# Results for crystals of space group R-3 that contain oxygen: volume per atom, maximum zone-centre phonon frequency without LO shift and formation energy

So far I have finished 9 crystals of space group R-3 that contain oxygen. The table shows their volume per atom, maximum zone-centre phonon frequency without LO shift and formation energy, all calculated with SevenNet-0 in SevenNet.

```
crystal    volume per atom (Å³)  max. phonon at Γ, no LO shift (cm⁻¹)  formation energy (eV/atom)
LiBiO3                    13.06                                   524                       -1.24
La3LuO6                   17.27                                   541                       -3.55
GaInO3                    11.60                                   608                       -1.70
Sr2ScBiO6                 14.39                                   651                       -2.46
La2AlGaO6                 11.66                                   692                       -3.02
CuAsC2O6                  10.44                                  1303                       -1.02
CuSbC2O6                  11.16                                  1330                       -1.15
CuBiC2O6                  11.63                                  1340                       -1.20
NbSbH2O6                   9.19                                  1474                       -1.44
```

I see a general tendency for a larger volume per atom to go with a lower maximum zone-centre phonon frequency without LO shift. The trend does not hold for La2AlGaO6 and GaInO3. Although the volume per atom of La2AlGaO6 is larger (11.66 Å³ compared with 11.60 Å³), its maximum zone-centre phonon frequency without LO shift of 692 cm⁻¹ is higher than the 608 cm⁻¹ of GaInO3. Among these results, LiBiO3 has the lowest maximum zone-centre phonon frequency without LO shift (524 cm⁻¹) and NbSbH2O6 the highest maximum zone-centre phonon frequency without LO shift (1474 cm⁻¹).